We calculated the change in volume per atom, substitution energy and distance to the site's neighbours of 17 point defects in crystals that contain mercury with PBE, using the unnamed code, and the results are collected in the following table.

| crystal | crystal structure | defect | change in volume (%) | substitution energy (eV) | mean distance to neighbours (Å) |
|---|---|---|---|---|---|
| Cd2Hg2SeS3 | R3m | Al-doped, cell of 32 atoms | -0.758 | -1.434 | 2.3661 |
| HgTe | P3_221 | As-doped, cell of 24 atoms | -3.809 | 0.904 | 2.5743 |
| CdHgTeSe | R3m | As-doped, cell of 28 atoms | -0.574 | 1.418 | 2.6149 |
| MgZn3Hg2S6 | Cm | Cu-doped, cell of 24 atoms | -1.005 | 1.691 | 2.3059 |
| SrHg | CsCl type | Ga-doped, cell of 32 atoms | -0.442 | 0.320 | 3.4383 |
| Zn3Hg3Te2Se3S | P31m | Al-doped, cell of 36 atoms | 1.178 | 0.273 | 2.5410 |
| AlInHgSe2S2 | C2 | Ag-doped, cell of 35 atoms | -0.450 | 0.885 | 2.5823 |
| CdHg2Te3 | P3m1 | I-doped, cell of 24 atoms | 2.642 | 0.018 | 3.2120 |
| GaHg2PtPb2 | R-3m | Ir-doped, cell of 24 atoms | -0.845 | 1.145 | 2.8858 |
| Cd5Hg2Te6Se | Imm2 | P-doped, cell of 28 atoms | -2.580 | 1.369 | 2.5319 |
| CaHgGeSe3 | P-6 | Ga-doped, cell of 36 atoms | -1.795 | -0.687 | 2.3415 |
| Zn3Cd8HgSe10S2 | P1 | Bi-doped, cell of 24 atoms | 2.483 | 2.215 | 2.7827 |
| ZnHg2Te3 | C2 | Cd-doped, cell of 24 atoms | -1.661 | -0.381 | 2.8056 |
| Ba2Hg3Pd7O14 | C2/m | Pt-doped, cell of 26 atoms | 0.691 | -0.199 | 1.9923 |
| MgHgS2 | P-4m2 | Al-doped, cell of 32 atoms | -0.592 | -1.413 | 2.3056 |
| Mn2HgSn | Pmmm | Zn-doped, cell of 32 atoms | -1.515 | -0.226 | 2.8672 |
| CdHgTeS | P-4m2 | As-doped, cell of 32 atoms | 0.313 | 1.254 | 2.6154 |

We find no systematic dependence of the distance to the site's neighbours on the substitution energy among these crystals. The substitution energy is highest for Bi-doped Zn3Cd8HgSe10S2 (2.215 eV) and lowest for Al-doped Cd2Hg2SeS3 (-1.434 eV).